# Crystals of four elements: minimum direct gaps

The values of minimum direct gaps in the table come from PBE+D4 calculations in CP2K on 11 crystals of four elements. The structures come from a prior relaxation with PBEsol. We derive the mean atomic mass from the formula, not from the calculations.

<table>
<tr><th>crystal</th><th>minimum direct gap (eV)</th><th>mean atomic mass (u)</th></tr>
<tr><td>Cd6TeSe2S3 (Cm)</td><td>0.513</td><td>88.02</td></tr>
<tr><td>Al2Ga2As3P (Cm)</td><td>1.031</td><td>56.14</td></tr>
<tr><td>MgAlGaO4 (Imma)</td><td>3.913</td><td>26.43</td></tr>
<tr><td>AlGaIn6N8 (P3m1)</td><td>0.388</td><td>56.11</td></tr>
<tr><td>MgZnCd2O4 (Pm)</td><td>0.537</td><td>47.31</td></tr>
<tr><td>AlGaIn3P5 (Cm)</td><td>1.175</td><td>59.60</td></tr>
<tr><td>Mg3Zn5SeS7 (P3m1)</td><td>1.727</td><td>43.95</td></tr>
<tr><td>AlGaIn2N4 (P2_1)</td><td>0.832</td><td>47.80</td></tr>
<tr><td>AlGaIn3As5 (Cm)</td><td>0.147</td><td>81.58</td></tr>
<tr><td>Li2HIO (Pnma)</td><td>4.502</td><td>31.56</td></tr>
<tr><td>AlGaIn3N5 (Cm)</td><td>0.457</td><td>51.12</td></tr>
</table>

Crystals with a larger minimum direct gap mostly have a lower mean atomic mass. An exception is AlGaIn3P5, whose minimum direct gap of 1.175 eV is larger than that of MgZnCd2O4 (0.537 eV), while its mean atomic mass, 59.60 u, is higher than that of MgZnCd2O4, 47.31 u. For the 3 crystals that contain oxygen, the mean minimum direct gap is 2.984 eV, while the remaining crystals average 0.784 eV.